## A table of distance to the site's neighbours and change in volume per atom for point defects in crystals that contain scandium

Here we look at 15 point defects in crystals that contain scandium. Their distance to the site's neighbours and change in volume per atom, given in the table, come from calculations with MACE-MPA-0 carried out in MACE 0.3.16.

```
crystal,crystal structure,defect,mean distance to neighbours (Å),change in volume (%)
ScN,rock salt,"O-doped, cell of 32 atoms",2.296,-0.561
LuY2ScO6,P3m1,"Cl-doped, cell of 30 atoms",2.826,12.744
LaYScAlO6,R3,"Ba-doped, cell of 40 atoms",2.559,1.954
Sc5Ta5Ge6,Pm,16.7% Bi,2.975,3.522
YSc2Al2N5,R3m,"Hf-doped, cell of 40 atoms",2.208,-0.067
ScIn3N4,Pm,12.5% C,2.163,0.958
La2ScInO6,P2_1/c,"Zr-doped, cell of 40 atoms",2.120,-0.247
MgScGaSnN4,Pm,"C-doped, +3.6% biaxial strain in the (100) plane, cell of 32 atoms",2.071,0.532
Sc2AlN3,P2/m,"Hf-doped, cell of 24 atoms",2.179,-0.234
Sc5In2N7,C2/m,"C-doped, cell of 28 atoms",2.284,1.124
Sc2SO2,P6_3/mmc,"Ti-doped, cell of 30 atoms",2.072,-1.075
Sc3InO,Pm-3m,"P-doped, cell of 35 atoms",2.414,3.908
YSc2In2N5,I4mm,10% Ti,2.219,-0.316
ScZnInO4,R3m,"Ti-doped, cell of 28 atoms",1.924,-1.200
Sc4C3,I-43d,"Y-doped, cell of 56 atoms",2.382,0.832
```

As a rule, though not without exceptions, a larger change in volume per atom goes together with a larger distance to the site's neighbours in this table. One exception is ScIn3N4 with 12.5% C compared with O-doped ScN. Its change in volume per atom of 0.958 % exceeds the −0.561 % of O-doped ScN, while its distance to the site's neighbours of 2.163 Å is smaller than the 2.296 Å of O-doped ScN. We find another departure from the pattern in C-doped MgScGaSnN4 and YSc2In2N5 with 10% Ti. With 0.532 %, the change in volume per atom of C-doped MgScGaSnN4 is larger than the −0.316 % of YSc2In2N5 with 10% Ti, and yet the distance to the site's neighbours of C-doped MgScGaSnN4, 2.071 Å, is smaller than that of YSc2In2N5 with 10% Ti, 2.219 Å. The change in volume per atom is largest for Cl-doped LuY2ScO6, at 12.744 %, and smallest for Ti-doped ScZnInO4, at −1.200 %.